For 14 crystals that contain gallium, the minimum direct gaps listed here were obtained from calculations with r2SCAN, carried out in the unnamed plane-wave code. All structures used here were first relaxed with PBEsol. The column of mean atomic mass is derived from the chemical formulae rather than from the calculations.

| crystal | mean atomic mass (u) | minimum direct gap (eV) |
|---|---|---|
| Sc2AlGaO6 (Cm) | 28.26 | 3.499 |
| Ga2O3 (Ia-3) | 37.49 | 3.286 |
| Sc4AlGaIn4N10 (Pm) | 43.79 | 2.242 |
| Al5GaP6 (Cm) | 32.54 | 2.071 |
| Ga6AsP5 (P3m1) | 54.01 | 1.704 |
| Zn3GaInO6 (R3m) | 43.33 | 1.542 |
| AlGaInN3 (P3m1) | 42.26 | 1.216 |
| Ga2In2AsP3 (Cm) | 67.12 | 1.128 |
| Sc2Ga2SbN5 (I-4m2) | 42.12 | 0.820 |
| AlGa3P2N2 (Cm) | 40.76 | 0.803 |
| Ga4InAs5 (R3m) | 76.83 | 0.462 |
| GaInCu2Se4 (I-4) | 78.44 | 0.332 |
| GaInSbAs (P3m1) | 95.31 | 0.177 |
| GaInAs2 (R3m) | 83.60 | 0.150 |

The minimum direct gap ranges from 0.150 eV for GaInAs2 to 3.499 eV for Sc2AlGaO6. Crystals with a higher mean atomic mass tend, on the whole, to have a smaller minimum direct gap.

Compare Ga6AsP5 and AlGa3P2N2: the mean atomic mass is higher for Ga6AsP5 (54.01 u against 40.76 u), whereas the minimum direct gap of Ga6AsP5 is larger (1.704 eV against 0.803 eV). This does not follow the tendency. Averaged over the 3 crystals that contain oxygen, the minimum direct gap amounts to 2.776 eV. For the others, the average is 1.010 eV.